Below are 9 point defects in crystals that contain oxygen with their defect formation energy, maximum shift of a host atom and gap between filled and empty levels, all computed with PBEsol using the unnamed plane-wave code.

\begin{tabular}{lrrrrr}
\hline
crystal & crystal structure & defect & defect formation energy (eV) & max. shift of a host atom (Å) & gap between filled and empty levels (eV) \\
\hline
MgMnTeO6 & P312 & Mn interstitial, cell of 28 atoms & -1.0 & 2.1 & 0.000 \\
CaCdBi4O12 & Pm & O vacancy (site 6 of 8), cell of 35 atoms & 1.0 & 0.5 & 0.466 \\
MoO3 & P2\_1/c & O interstitial, cell of 33 atoms & 4.1 & 0.7 & 0.806 \\
Hf2GeSnO8 & Immm & O vacancy (next to 2 Hf and 1 Sn), cell of 35 atoms & 4.5 & 0.6 & 1.701 \\
ScZnInO4 & R3m & Zn vacancy, cell of 48 atoms & 5.9 & 0.4 & 0.000 \\
ZrO2 & P4\_2/nmc & O vacancy, cell of 23 atoms & 5.9 & 0.1 & 0.988 \\
Mg5Zn2O7 & C2/m & O vacancy (next to 5 Mg and 1 Zn), cell of 55 atoms & 6.0 & 0.4 & 2.091 \\
Sc2TiSiO7 & Cm & O vacancy (site 4 of 5), cell of 32 atoms & 6.1 & 0.2 & 1.081 \\
SrHfO3 & Pnma & Sr vacancy, cell of 39 atoms & 9.1 & 0.3 & 0.000 \\
\hline
\end{tabular}

In this table, a higher defect formation energy usually comes with a smaller maximum shift of a host atom. Not every pair fits. Although the defect formation energy of the Sr vacancy in SrHfO3 is higher than that of the O vacancy in ZrO2 (9.1 eV, 5.9 eV), its maximum shift of a host atom, 0.3 Å, is larger than the 0.1 Å of the O vacancy in ZrO2. Defect energies are given for neutral defects, with atoms exchanged with the pure elements.